# Mean nearest-neighbour distance and density of crystals that contain sulfur, calculated values

Here are the mean nearest-neighbour distance and density of 7 crystals that contain sulfur. None of these values is taken from experiment: each comes from my own PW91 calculation in SIESTA 5.4.2.

```
crystal,mean nearest-neighbour distance (Å),density (g/cm³)
Sn2SeS (R-3m),2.976,5.37
Ge8Se5S3 (C2/m),2.793,4.96
ZrS (NiAs type),2.648,5.74
Cd2SeS (R3m),2.598,5.00
ZnHgS2 (P3m1),2.410,5.94
CdCu4S5 (R3m),2.295,4.54
PdS2 (Pa-3),2.227,5.35
```

No clear tendency links the mean nearest-neighbour distance to the density among these crystals. The density is highest for ZnHgS2, with 5.94 g/cm³, and lowest for CdCu4S5, with 4.54 g/cm³. Although Sn2SeS and PdS2 have nearly equal densities, 5.37 g/cm³ and 5.35 g/cm³, their mean nearest-neighbour distances of 2.976 Å and 2.227 Å are clearly different.